Computed band gap and maximum atomic spin moment of sheets that contain tellurium

Calculated values of the band gap and maximum atomic spin moment are reported for 6 sheets that contain tellurium. All calculations were performed with GPAW 26.7.0 at the PBEsol level. The crystal structures had been relaxed beforehand with PBE.

\begin{tabular}{lrr}
\hline
crystal & band gap (eV) & max. spin moment of an atom (μB) \\
\hline
CrBi2Te2S2 & 0.0 & 3.34 \\
MnBiSbTe4 & 0.5 & 4.08 \\
MnBi2Te4 & 0.7 & 4.11 \\
HfVSiGeTe8 & 0.3 & 1.24 \\
MnAlGaTe4 & 0.0 & 3.93 \\
VSbTe4 & 0.0 & 1.20 \\
\hline
\end{tabular}

In most cases, the maximum atomic spin moment is larger where the band gap is larger. An exception is provided by HfVSiGeTe8 and MnAlGaTe4: HfVSiGeTe8 has the larger band gap (0.3 eV against 0.0 eV), yet its maximum atomic spin moment is smaller (1.24 μB against 3.93 μB).